Computed lattice parameter a and band gap across crystals of space group P6_3/mmc

Using GPAW with PBEsol+D3(BJ), we obtained the lattice parameter a and band gap of 10 crystals of space group P6_3/mmc, listed below.

```
crystal  a (Å)  band gap (eV)
MgS2      3.88          0.874
Li2S      3.82          2.810
GaS       3.56          1.269
Li3N      3.48          1.167
LiO       3.13          2.260
AlAuO2    2.88          0.677
AlAgO2    2.87          1.590
LiAlO2    2.86          3.858
AlCuO2    2.83          1.965
Al        2.79          0.000
```

The band gap ranges from 0.000 eV for Al to 3.858 eV for LiAlO2. Across these crystals, the band gap gives little guide to the lattice parameter a.